**Effective electron mass, mean nearest-neighbour distance and minimum direct gap across a set of crystals that contain lead**

Each row of the table belongs to one of 8 crystals that contain lead and gives effective electron mass, mean nearest-neighbour distance and minimum direct gap, calculated with PBEsol in Quantum ESPRESSO.

| crystal | structure | electron mass (mₑ) | mean nearest-neighbour distance (Å) | minimum direct gap (eV) |
|---|---|---|---|---|
| BaSrPb2O6 | Imm2 | 0.5 | 2.25 | 0.4 |
| CaTiSnPbO6 | F-43m | 0.7 | 2.12 | 3.2 |
| HfTiPb2O6 | R3m | 1.2 | 2.06 | 2.7 |
| Ti2SnPb3O9 | Cm | 1.3 | 2.02 | 2.6 |
| Cd5PbSe3S3 | Cm | 0.2 | 2.57 | 1.2 |
| TaPbSbO6 | F-43m | 0.4 | 2.06 | 2.8 |
| CaZr2PbO6 | Amm2 | 0.8 | 2.11 | 3.3 |
| CdPbTe2 | P3m1 | 0.3 | 2.88 | 1.3 |

The mean nearest-neighbour distance is largest for CdPbTe2 (2.88 Å) and smallest for Ti2SnPb3O9 (2.02 Å). A tendency is clear: where the mean nearest-neighbour distance is larger, the effective electron mass is mostly smaller. Compare CaTiSnPbO6 with TaPbSbO6: CaTiSnPbO6 has the larger mean nearest-neighbour distance, 2.12 Å against 2.06 Å, and still its effective electron mass (0.7 mₑ) is larger than that of TaPbSbO6 (0.4 mₑ).